The table lists the density, effective electron mass and minimum direct gap of 13 crystals that contain selenium, which we calculate with rSCAN in VASP 6.6.1.

```json
[
  {"crystal": "CaZnSeS (P3m1)", "density (g/cm³)": 3.384, "electron mass (mₑ)": 0.2, "minimum direct gap (eV)": 2.273},
  {"crystal": "ZrSnSe2S2 (P-4)", "density (g/cm³)": 3.811, "electron mass (mₑ)": 0.6, "minimum direct gap (eV)": 1.448},
  {"crystal": "MgZnSe2 (P3m1)", "density (g/cm³)": 4.207, "electron mass (mₑ)": 0.2, "minimum direct gap (eV)": 2.214},
  {"crystal": "BeSe (zinc blende)", "density (g/cm³)": 4.263, "electron mass (mₑ)": 0.3, "minimum direct gap (eV)": 5.011},
  {"crystal": "SrSe (rock salt)", "density (g/cm³)": 4.483, "electron mass (mₑ)": 0.4, "minimum direct gap (eV)": 3.200},
  {"crystal": "Zn5TeSeS3 (Imm2)", "density (g/cm³)": 4.793, "electron mass (mₑ)": 0.2, "minimum direct gap (eV)": 1.657},
  {"crystal": "SrIn2Se4 (Cccm)", "density (g/cm³)": 5.044, "electron mass (mₑ)": 0.2, "minimum direct gap (eV)": 2.275},
  {"crystal": "MgCd4Se5 (I-4m2)", "density (g/cm³)": 5.098, "electron mass (mₑ)": 0.1, "minimum direct gap (eV)": 1.330},
  {"crystal": "ZnSe (zinc blende)", "density (g/cm³)": 5.274, "electron mass (mₑ)": 0.1, "minimum direct gap (eV)": 1.843},
  {"crystal": "Cd5Se4S (R3m)", "density (g/cm³)": 5.361, "electron mass (mₑ)": 0.1, "minimum direct gap (eV)": 1.002},
  {"crystal": "ZnCd4Se5 (I-4m2)", "density (g/cm³)": 5.486, "electron mass (mₑ)": 0.1, "minimum direct gap (eV)": 1.072},
  {"crystal": "Cd4HgSe5 (I-4m2)", "density (g/cm³)": 5.976, "electron mass (mₑ)": 0.1, "minimum direct gap (eV)": 0.595},
  {"crystal": "Tl3AsSe3 (R3m)", "density (g/cm³)": 7.279, "electron mass (mₑ)": 0.3, "minimum direct gap (eV)": 0.983}
]
```

The density mostly decreases as the minimum direct gap increases: a larger minimum direct gap usually comes with a lower density. The tendency does not hold for SrIn2Se4 and ZrSnSe2S2. With a minimum direct gap of 2.275 eV, SrIn2Se4 exceeds ZrSnSe2S2 (1.448 eV) in this respect, but its density of 5.044 g/cm³ is higher than that of ZrSnSe2S2, which is 3.811 g/cm³. Averaged over the 4 crystals that contain sulfur, the density is 4.337 g/cm³, compared with 5.234 g/cm³ for the rest. Close agreement in minimum direct gap, 2.273 eV for CaZnSeS and 2.275 eV for SrIn2Se4, comes with a clear difference in density, 3.384 g/cm³ and 5.044 g/cm³.